# Table of density and formation energy for crystals that contain lead

For 14 crystals that contain lead, the table gives the density and formation energy as we calculate them with revPBE+D3(BJ), using CP2K.

```
crystal,structure,density (g/cm³),formation energy (eV/atom)
SnPbBiP,R3m,6.34,0.23
SnPbAs2,R3m,5.93,0.14
Ge2SnPbAs2P2,Cm,6.77,0.02
Si2PbN4,Cc,6.46,-0.21
Hg3Pb5Se4S4,R3m,6.49,-0.26
InPbTe2,P4/mmm,7.65,-0.31
InPbSe2,P4/mmm,7.49,-0.47
MgPbS2,P4/mmm,5.54,-1.02
TlPbBr3,cubic perovskite,5.38,-1.08
Rb2SnPbI6,P4/mmm,4.27,-1.25
CsPbI2Br,Pmmm,4.92,-1.40
CsPbI2Br,P4/mmm,4.67,-1.41
Rb2SnPbBr6,P4/mmm,4.00,-1.45
RbPbBr3,cubic perovskite,4.24,-1.48
```

Crystals with a higher density mostly have a higher formation energy as well. The tendency does not hold for InPbTe2 and SnPbBiP. Although InPbTe2 has the higher density of the two, 7.65 g/cm³ against 6.34 g/cm³, its formation energy of -0.31 eV/atom is lower than the 0.23 eV/atom of SnPbBiP.

A second exception involves InPbSe2 and SnPbAs2: InPbSe2 has the higher density (7.49 g/cm³ against 5.93 g/cm³), yet its formation energy is lower than that of SnPbAs2 (-0.47 eV/atom against 0.14 eV/atom). InPbTe2 has the highest density in the table, 7.65 g/cm³, and Rb2SnPbBr6 has the lowest density, 4.00 g/cm³. We split the table into the 3 crystals that contain rubidium and the others. The mean density is 4.17 g/cm³ for the first group and 6.15 g/cm³ for the second.